For 11 crystals of four elements, the table gives transverse speed of sound, bulk modulus and minimum optical phonon frequency. The values come from PET-OMAD-S calculations run in UPET.

| crystal | structure | transverse speed of sound (km/s) | bulk modulus (GPa) | min. optical phonon at Γ (cm⁻¹) |
|---|---|---|---|---|
| Cs2YAgI6 | P4/mmm | 1.18 | 14.9 | 13.78 |
| BeCdSeS | R3m | 2.39 | 64.3 | 63.91 |
| Ga3In2As2P3 | R3m | 2.63 | 65.8 | 35.82 |
| La2ZnNiSe6 | R-3 | 1.65 | 67.2 | 52.37 |
| Al6SbAs2P3 | P3m1 | 3.22 | 70.5 | 41.64 |
| Ga4In3As5N2 | R3m | 1.91 | 70.6 | 17.07 |
| ZnCu2SiSe4 | I-42m | 2.32 | 71.1 | 64.31 |
| HfTi3Si2Ge2 | Pmm2 | 2.43 | 126.1 | 56.05 |
| Ba2TaGaO6 | P4/mmm | 3.52 | 152.8 | 89.64 |
| ScAl2Ga3N6 | P-4m2 | 4.09 | 177.6 | 93.51 |
| Sc4Al3GaN8 | Pm | 5.72 | 214.1 | 107.37 |

On the whole, minimum optical phonon frequency follows bulk modulus: where the bulk modulus is higher, the minimum optical phonon frequency tends to be higher. Compare Ga4In3As5N2 with BeCdSeS. Ga4In3As5N2 has the higher bulk modulus, 70.6 GPa against 64.3 GPa, and still its minimum optical phonon frequency of 17.07 cm⁻¹ is lower than the 63.91 cm⁻¹ of BeCdSeS. Ga4In3As5N2 and ZnCu2SiSe4 match closely in bulk modulus (70.6 GPa, 71.1 GPa) and still differ clearly in minimum optical phonon frequency (17.07 cm⁻¹, 64.31 cm⁻¹).